# Table of calculated electronic permittivity and band gap for crystals that contain nitrogen

The following table summarizes the electronic permittivity and band gap calculated for 9 crystals that contain nitrogen, where every calculation used AM05 in VASP. Prior to these calculations, all structures were relaxed with PBE.

```json
[
  {"crystal": "AlBN2 (P3m1)", "electronic relative permittivity": 4.946, "band gap (eV)": 4.1},
  {"crystal": "AlGa2N3 (P6_3mc)", "electronic relative permittivity": 5.406, "band gap (eV)": 2.4},
  {"crystal": "Si3N4 (I-43d)", "electronic relative permittivity": 4.736, "band gap (eV)": 3.9},
  {"crystal": "ScGa2N3 (P6_3mc)", "electronic relative permittivity": 6.422, "band gap (eV)": 2.1},
  {"crystal": "Ge3N4 (I-43d)", "electronic relative permittivity": 5.830, "band gap (eV)": 1.6},
  {"crystal": "Ge2SiN4 (I-42d)", "electronic relative permittivity": 5.392, "band gap (eV)": 2.4},
  {"crystal": "ScAlN2 (P3m1)", "electronic relative permittivity": 5.915, "band gap (eV)": 3.2},
  {"crystal": "GaAlN2 (P3m1)", "electronic relative permittivity": 5.175, "band gap (eV)": 2.7},
  {"crystal": "ScInN2 (R-3m)", "electronic relative permittivity": 9.316, "band gap (eV)": 1.8}
]
```

The electronic permittivity tends to decrease as the band gap increases, so that crystals whose band gap is larger mostly show a lower electronic permittivity. For ScAlN2 and Ge2SiN4 the tendency does not hold. With 3.2 eV, the band gap of ScAlN2 is larger than the 2.4 eV of Ge2SiN4, yet its electronic permittivity, 5.915, is higher than 5.392. The electronic permittivity ranges from 4.736 for Si3N4 to 9.316 for ScInN2. For the 3 crystals that contain scandium, the mean electronic permittivity amounts to 7.218, whereas the other crystals have a mean of 5.247.